**Crystals of 5 elements: effective hole mass, formation energy and volume per atom**

The table lists the calculated effective hole mass, formation energy and volume per atom of 12 crystals of 5 elements, obtained with PBE+D3(BJ) in SIESTA.

```
crystal,structure,hole mass (mₑ),formation energy (eV/atom),volume per atom (Å³)
MgZnSiGeO6,R3,2.9,-2.169,9.583
Cs2AgBiI4Br2,I4/mmm,0.4,-1.313,41.833
MgZnCdS2O,Cmc2_1,0.7,-1.253,18.400
Mg2Zn2Cd2S5O,Cm,0.6,-1.092,20.651
Mg2Zn3SnSe3S3,P31m,1.2,-0.823,23.716
Al3Ga2InSe4S2,Cm,0.4,-0.689,24.604
AlGaInSe2S,Cm,0.3,-0.663,25.274
MgZn3Sn2Se3S3,P31m,0.4,-0.639,24.997
Al2GaIn3Se4S2,Cm,0.3,-0.629,25.764
Mg2ZnHgTe3Se,Pm,0.2,-0.529,30.291
Zn6AlGa2BN8,P1,1.0,-0.294,13.190
Al2GaInSb2As2,Pmm2,0.1,-0.180,27.564
```

MgZnSiGeO6 has the smallest volume per atom (9.583 Å³), and Cs2AgBiI4Br2 the largest (41.833 Å³). Effective hole mass and volume per atom tend to move in opposite directions, a larger effective hole mass mostly going with a smaller volume per atom. Cs2AgBiI4Br2 departs from this: its effective hole mass is larger than that of AlGaInSe2S (0.4 mₑ against 0.3 mₑ), yet its volume per atom is larger (41.833 Å³ against 25.274 Å³). Averaged over the 3 crystals that contain oxygen, the volume per atom is 16.211 Å³, compared with 26.359 Å³ for the rest.